The density of states near the Fermi level and work function of 10 sheets that contain selenium were computed at the r2SCAN level with VASP. The table below gives the results. Before these calculations, the structures were relaxed with PBE+D3(BJ).

```
crystal,form,DOS within 0.2 eV of the Fermi level (states/eV per atom),work function (eV)
ZrSnSe2S2,2 layers,0.1,6.148
YNbSe4,single layer,0.1,5.908
ZrSnSe4,2 layers,0.2,6.090
TiSnSe4,2 layers,0.2,5.860
ReMoSe4,2 layers,0.4,4.327
VSe2,single layer,0.4,5.002
NbWSe4,2 layers,0.5,5.559
TaWSe2S2,single layer,0.5,5.722
TaSe2,single layer,0.6,4.725
NbSe2,single layer,0.9,5.649
```

Where the work function was larger, the density of states near the Fermi level was usually lower. NbSe2 (work function 5.649 eV, density of states near the Fermi level 0.9 states/eV per atom) and ReMoSe4 (work function 4.327 eV, density of states near the Fermi level 0.4 states/eV per atom) did not fit: the crystal with the larger work function had the higher density of states near the Fermi level.

A further departure was recorded for TaWSe2S2 relative to VSe2. Its work function was larger (5.722 eV against 5.002 eV), and its density of states near the Fermi level was nevertheless higher (0.5 states/eV per atom against 0.4 states/eV per atom). ZrSnSe2S2 had the largest work function, at 6.148 eV, and ReMoSe4 the smallest, at 4.327 eV. The mean work function was 6.033 eV for the 3 crystals that contain tin and 5.270 eV for all other entries.